**Density and minimum direct gap of crystals that contain fluorine**

For 13 crystals that contain fluorine the calculated density and minimum direct gap are given below. The calculations used rVV10 and were run in the unnamed plane-wave code.

```
crystal,structure,density (g/cm³),minimum direct gap (eV)
CsF,rock salt,4.708,5.484
C4S3F4,P-1,2.126,1.871
RbKAl2F8,Cmmm,3.367,6.895
Ba2GeSnF8,P4mm,5.106,3.481
BiTeF,P6_3mc,7.073,1.244
C5F4,P2_1/c,2.094,2.900
CaCdPF,P4/nmm,4.470,1.065
AsH2C8SF3,P-1,2.311,1.325
SiF4,C2/c,2.486,7.503
PaRbF6,Cmme,4.671,3.921
CF4,C2/c,2.327,9.071
GeF4,C2/c,3.458,5.073
SnBr2F2,Cmmm,3.728,0.926
```

Sorting by minimum direct gap does not bring the densities into any recognisable order. Down the group the minimum direct gap decreases step by step: CF4 9.071 eV, SiF4 7.503 eV, GeF4 5.073 eV.